Work function and density of states near the Fermi level across a set of films with (0001) faces

Calculated with PBEsol in GPAW, the work function and density of states near the Fermi level of 14 films with (0001) faces are collected in the table below.

```
crystal       crystal structure                     film  work function (eV)  DOS within 0.2 eV of the Fermi level (states/eV per atom)
W4Mo(0001)                 R-3m                   13.7 Å               4.303                                                      0.564
VWSi4(0001)                   –    8 Å, W at the surface               4.451                                                      0.564
CrSn2(0001)                   –   7 Å, Cr at the surface               4.205                                                      0.745
Sb(0001)                   R-3m                   14.7 Å               4.252                                                      0.118
Pb(0001)                    hcp                   11.7 Å               3.867                                                      0.523
VGe2(0001)               P6_222                    6.6 Å               4.350                                                      0.935
V2O3(0001)                 R-3c                    9.5 Å               3.309                                                      0.604
AgAu2(0001)                   –   7 Å, Au at the surface               5.007                                                      0.304
MgCd3(0001)                   –  10 Å, Mg at the surface               4.082                                                      0.369
Ti(0001)                    hcp                    6.9 Å               4.544                                                      2.084
In3Ni2(0001)              P-3m1                   15.8 Å               4.293                                                      0.361
TiOF(0001)                 R-3m                    5.8 Å               3.949                                                      0.723
TiTa(0001)                    –   9 Å, Ta at the surface               5.050                                                      1.750
BaPb3(0001)                R-3m                    5.7 Å               2.740                                                      0.460
```

The work function gives no clear indication of the density of states near the Fermi level here. Nearly equal in work function, at 5.007 eV and 5.050 eV, AgAu2(0001) and TiTa(0001) still differ clearly in density of states near the Fermi level, at 0.304 states/eV per atom and 1.750 states/eV per atom. Among these crystals, TiTa(0001) has the largest work function, at 5.050 eV, while BaPb3(0001) has the smallest, at 2.740 eV.